### Crystals that contain germanium, calculated longitudinal speed of sound and Poisson's ratio

Listed: longitudinal speed of sound and Poisson's ratio of 7 crystals that contain germanium. All values were calculated with MACE-MPA-0 in MACE 0.3.16.

\begin{tabular}{lrrr}
\hline
crystal & structure & longitudinal speed of sound (km/s) & Poisson's ratio \\
\hline
Ba2SiGeO6 & P2\_1 & 4.4 & 0.2814 \\
Ba3Al3Si2Ge & R32 & 4.5 & 0.2043 \\
Ge9Sn & Imm2 & 4.7 & 0.2755 \\
Zr4NiPt3Ge4 & R3m & 5.1 & 0.3432 \\
NiPdIr2Si3Ge & Pm & 5.1 & 0.3153 \\
CoPtSiGe & Pmc2\_1 & 5.2 & 0.3113 \\
HfSi4GeN8 & Pm & 7.7 & 0.3470 \\
\hline
\end{tabular}

As a rule, the longitudinal speed of sound rises with the Poisson's ratio in this table. An exception is Zr4NiPt3Ge4: its Poisson's ratio is higher than that of CoPtSiGe (0.3432 against 0.3113), yet its longitudinal speed of sound is lower (5.1 km/s against 5.2 km/s). Poisson's ratio: maximum for HfSi4GeN8 (0.3470), minimum for Ba3Al3Si2Ge (0.2043).